For 8 crystals of space group P4mm, the table gives the density of states near the Fermi level, formation energy and mean nearest-neighbour distance, all calculated in the unnamed plane-wave code at the PBEsol level.

```
crystal        DOS within 0.2 eV of the Fermi level (states/eV per atom)  formation energy (eV/atom)  mean nearest-neighbour distance (Å)
AlGaNi2Cu2Ru2                                                      1.012                      -0.135                                2.477
TiCuPtW                                                            1.007                      -0.173                                2.632
YbTiWO6                                                            0.777                      -2.785                                1.945
Nb2V2SiGe                                                          0.517                      -0.590                                2.550
Hf2CrWN2                                                           0.456                      -1.214                                2.144
TaAl3Cu2                                                           0.455                      -0.105                                2.623
Ti2Nb2CN3                                                          0.406                      -1.385                                2.113
WMoSi3Ge                                                           0.102                      -0.421                                2.598
```

In most cases, the crystals with a larger mean nearest-neighbour distance also show a higher formation energy. Not every pair fits. The mean nearest-neighbour distance of WMoSi3Ge is larger than that of AlGaNi2Cu2Ru2 (2.598 Å against 2.477 Å), and still the formation energy of WMoSi3Ge is lower (-0.421 eV/atom against -0.135 eV/atom). The largest mean nearest-neighbour distance in the table belongs to TiCuPtW, at 2.632 Å, and the smallest mean nearest-neighbour distance belongs to YbTiWO6, at 1.945 Å.